Here we collect 17 point defects in crystals that contain oxygen and their maximum gap near the Fermi level and change in volume per atom. Every value was calculated with r2SCAN, using VASP.

```
crystal,crystal structure,defect,max. gap near the Fermi level (eV),change in volume (%)
LuAlO3,R3c,12.5% Cd,4.82,6.30
ZrO2,P4_2/nmc,"Y-doped, cell of 24 atoms",4.54,2.03
Ba2TaGaO6,Fm-3m,"La-doped, cell of 40 atoms",4.42,-0.66
Ba2H3NO6,P-62m,"K-doped, cell of 24 atoms",3.23,-0.81
NaIO2F2,Cmcm,"Pb-doped, cell of 24 atoms",2.59,7.18
MgZnO2,Cm,"Al-doped, cell of 36 atoms",2.56,0.08
Li3NbO4,I-43m,"N-doped, cell of 32 atoms",2.50,0.82
HfO2,P4_2/nmc,"Ce-doped, cell of 24 atoms",2.37,2.86
HfSiO4,I4_1/amd,"Pb-doped, cell of 36 atoms",2.33,1.38
Ta2O5,Cmmm,5% F,2.31,0.38
BaSrTi2O6,Amm2,"Nb-doped, cell of 40 atoms",2.28,0.59
SiGeSn2O8,Immm,"F-doped, cell of 24 atoms",1.70,3.54
WO3,P4/nmm,12.5% Hf,1.49,2.18
MnAl2O4,spinel,"Fe-doped, cell of 28 atoms",1.46,-0.52
SnSiO4,P-42_1m,"Bi-doped, cell of 24 atoms",1.38,3.37
AlAgO2,Pna2_1,"Ge-doped, cell of 32 atoms",1.06,1.84
La2O3,P-3m1,"Si-doped, cell of 30 atoms",0.94,4.88
```

The maximum gap near the Fermi level ranges from 0.94 eV for Si-doped La2O3 up to 4.82 eV for LuAlO3 with 12.5% Cd. For these crystals, knowing the change in volume per atom tells you little about the maximum gap near the Fermi level.